Calculated mean nearest-neighbour distance and density of states near the Fermi level of crystals of space group P4/mbm

Consider the following 12 crystals of space group P4/mbm. Their mean nearest-neighbour distance and density of states near the Fermi level were calculated using Quantum ESPRESSO 7.5 at the PBEsol level, and the results are given in the table.

| crystal | mean nearest-neighbour distance (Å) | DOS within 0.2 eV of the Fermi level (states/eV per atom) |
|---|---|---|
| YB2C2 | 1.75 | 0.18 |
| Zr2WSi2 | 2.55 | 0.33 |
| Ca3Hg2 | 3.20 | 0.79 |
| OsRe2B2 | 2.13 | 0.58 |
| LaB2C2 | 1.79 | 0.19 |
| Hf3Ge2 | 2.68 | 0.68 |
| Ta3Cd2 | 2.72 | 0.80 |
| ScB2C2 | 1.70 | 0.17 |
| Ta3Ga2 | 2.55 | 0.31 |
| La2MgGe2 | 2.85 | 0.38 |
| Y2MgGe2 | 2.74 | 0.29 |
| La2InNi2 | 2.78 | 0.65 |

The mean nearest-neighbour distance and the density of states near the Fermi level broadly rise together: the crystals with a larger mean nearest-neighbour distance are, for the most part, those with a higher density of states near the Fermi level. Compare Y2MgGe2 with OsRe2B2. The mean nearest-neighbour distance of Y2MgGe2 is larger (2.74 Å against 2.13 Å), while its density of states near the Fermi level is lower (0.29 states/eV per atom against 0.58 states/eV per atom). Down one group of the periodic table the mean nearest-neighbour distance rises at every step: ScB2C2 1.70 Å, YB2C2 1.75 Å, LaB2C2 1.79 Å. Looking down the mean nearest-neighbour distance column, the values run from 1.70 Å for ScB2C2 up to 3.20 Å for Ca3Hg2.